## Results for vanadium-doped crystals: substitution energy and distance to the site's neighbours

Listed here are the substitution energy and distance to the site's neighbours of 10 vanadium-doped crystals. Each value was computed with PBEsol in the unnamed code.

| crystal | crystal structure | defect | substitution energy (eV) | mean distance to neighbours (Å) |
|---|---|---|---|---|
| FeAu7 | I4/mmm | V-doped, cell of 32 atoms | −0.32 | 2.88 |
| Al5Mo | P6_322 | V-doped, cell of 36 atoms | 0.49 | 2.76 |
| WMo | C2/m | V-doped, cell of 24 atoms | −0.45 | 2.70 |
| MnCrAs | P4/nmm | V-doped, cell of 24 atoms | −0.47 | 2.60 |
| CrSi2 | I4/mmm | V-doped, cell of 27 atoms | −0.08 | 2.50 |
| TiS | NiAs type | V-doped, cell of 36 atoms | 1.14 | 2.42 |
| AlP | zinc blende | V-doped, cell of 54 atoms | 1.71 | 2.35 |
| ZrTiTe2N | – | V-doped, sheet, cell of 35 atoms | 1.50 | 2.13 |
| ZrTiO4 | Pmma | V-doped, cell of 48 atoms | 2.57 | 1.94 |
| La2Ti2O7 | Cmc2_1 | V-doped, cell of 44 atoms | 2.21 | 1.90 |

The distance to the site's neighbours and the substitution energy tend to run opposite. A larger distance to the site's neighbours usually comes with a lower substitution energy. V-doped FeAu7 and V-doped MnCrAs go against this. The distance to the site's neighbours of V-doped FeAu7 is larger, 2.88 Å against 2.60 Å. Yet its substitution energy is higher, −0.32 eV against −0.47 eV. At 2.88 Å, the distance to the site's neighbours of V-doped FeAu7 is the largest here. The distance to the site's neighbours of V-doped La2Ti2O7, 1.90 Å, is the smallest. Of these crystals, 4 contain titanium. Their mean distance to the site's neighbours is 2.10 Å, against 2.63 Å for the others.